We calculated the mean nearest-neighbour distance and density of 13 crystals of space group Pmn2_1 with PET-OMat-S. The runs were done in UPET. The table shows the results. The mean atomic mass is not a calculated result. It follows from the formula.

<table>
<tr><th>crystal</th><th>mean nearest-neighbour distance (Å)</th><th>mean atomic mass (u)</th><th>density (g/cm³)</th></tr>
<tr><td>AlHO2</td><td>1.373</td><td>15.0</td><td>3.416</td></tr>
<tr><td>NiAuSi2</td><td>2.342</td><td>78.0</td><td>8.584</td></tr>
<tr><td>Al2CoNi</td><td>2.422</td><td>42.9</td><td>5.552</td></tr>
<tr><td>Hg2SeS</td><td>2.623</td><td>128.1</td><td>7.363</td></tr>
<tr><td>MgCuSe2</td><td>2.442</td><td>61.4</td><td>4.295</td></tr>
<tr><td>MgGeB2C</td><td>1.942</td><td>26.1</td><td>3.404</td></tr>
<tr><td>GaAlP2</td><td>2.381</td><td>39.7</td><td>3.153</td></tr>
<tr><td>ZrTiSi2</td><td>2.544</td><td>48.8</td><td>4.950</td></tr>
<tr><td>CoAuGe2</td><td>2.446</td><td>100.3</td><td>10.394</td></tr>
<tr><td>CoSbS</td><td>2.357</td><td>70.9</td><td>6.847</td></tr>
<tr><td>GaPt2Sb</td><td>2.611</td><td>145.4</td><td>13.103</td></tr>
<tr><td>Li2AlFeO4</td><td>1.850</td><td>20.1</td><td>3.083</td></tr>
<tr><td>Zn2TeSe</td><td>2.535</td><td>84.3</td><td>5.281</td></tr>
</table>

Crystals with a larger mean nearest-neighbour distance mostly have a higher mean atomic mass. Compare Al2CoNi and NiAuSi2. Al2CoNi has a larger mean nearest-neighbour distance, 2.422 Å against 2.342 Å. Yet its mean atomic mass is lower, 42.9 u against 78.0 u. The mean nearest-neighbour distance is largest for Hg2SeS (2.623 Å) and smallest for AlHO2 (1.373 Å). For Al2CoNi, the mean nearest-neighbour distance is 2.422 Å and the mean atomic mass is 42.9 u. For CoAuGe2, they are 2.446 Å and 100.3 u. So the mean nearest-neighbour distance matches closely, but the mean atomic mass clearly differs.